**Point defects in crystals that contain oxygen, calculated defect formation energy and maximum gap near the Fermi level**

The table below lists the defect formation energy and maximum gap near the Fermi level of 14 point defects in crystals that contain oxygen, all calculated with r2SCAN in the unnamed plane-wave code.

```json
[
  {"crystal": "HgSnCO", "crystal structure": "R3m", "defect": "C vacancy, cell of 63 atoms", "defect formation energy (eV)": 0.296, "max. gap near the Fermi level (eV)": 0.237},
  {"crystal": "Ge2SnO6", "crystal structure": "C2", "defect": "Ge interstitial, cell of 37 atoms", "defect formation energy (eV)": 1.844, "max. gap near the Fermi level (eV)": 2.185},
  {"crystal": "SrZrTeO6", "crystal structure": "P312", "defect": "Zr interstitial, cell of 28 atoms", "defect formation energy (eV)": -3.893, "max. gap near the Fermi level (eV)": 2.552},
  {"crystal": "ScInO3", "crystal structure": "R3c", "defect": "Cu interstitial, cell of 41 atoms", "defect formation energy (eV)": 4.256, "max. gap near the Fermi level (eV)": 1.656},
  {"crystal": "Mg2TiGeO6", "crystal structure": "R3", "defect": "Ge interstitial, cell of 41 atoms", "defect formation energy (eV)": 5.853, "max. gap near the Fermi level (eV)": 1.986},
  {"crystal": "Mg2ZnCdO4", "crystal structure": "Cm", "defect": "Cd-on-Zn antisite (site 2 of 2), cell of 32 atoms", "defect formation energy (eV)": 0.823, "max. gap near the Fermi level (eV)": 1.919},
  {"crystal": "SnO2", "crystal structure": "P4_2/nmc", "defect": "Sn interstitial, cell of 25 atoms", "defect formation energy (eV)": 10.121, "max. gap near the Fermi level (eV)": 0.789},
  {"crystal": "Al2GaInO6", "crystal structure": "R3", "defect": "O vacancy (3-fold site), cell of 39 atoms", "defect formation energy (eV)": 6.080, "max. gap near the Fermi level (eV)": 2.662},
  {"crystal": "HfGeO4", "crystal structure": "I4_1/a", "defect": "O vacancy, cell of 23 atoms", "defect formation energy (eV)": 4.428, "max. gap near the Fermi level (eV)": 3.322},
  {"crystal": "ScAlO3", "crystal structure": "R3c", "defect": "Sc vacancy, cell of 39 atoms", "defect formation energy (eV)": 13.664, "max. gap near the Fermi level (eV)": 4.225},
  {"crystal": "SiGe2SnO8", "crystal structure": "P1", "defect": "Si-on-Ge antisite (site 1 of 2), cell of 36 atoms", "defect formation energy (eV)": -3.738, "max. gap near the Fermi level (eV)": 4.123},
  {"crystal": "Al2O3", "crystal structure": "R-3", "defect": "Al vacancy (site 1 of 3), cell of 69 atoms", "defect formation energy (eV)": 5.153, "max. gap near the Fermi level (eV)": 6.299},
  {"crystal": "ZrTi3O8", "crystal structure": "Pm", "defect": "Ti interstitial, cell of 25 atoms", "defect formation energy (eV)": 0.334, "max. gap near the Fermi level (eV)": 3.012},
  {"crystal": "Mg5Cd2O7", "crystal structure": "C2/m", "defect": "O vacancy (site 3 of 4), cell of 41 atoms", "defect formation energy (eV)": 5.773, "max. gap near the Fermi level (eV)": 2.111}
]
```

No obvious pattern links the maximum gap near the Fermi level of these crystals to their defect formation energy. Taking only the 3 crystals that contain aluminium gives a mean maximum gap near the Fermi level of 4.395 eV. The rest of the table gives 2.172 eV. Maximum gap near the Fermi level runs from 0.237 eV for the C vacancy in HgSnCO up to 6.299 eV for the Al vacancy in Al2O3. Defect energies are given for neutral defects, with atoms exchanged with the pure elements.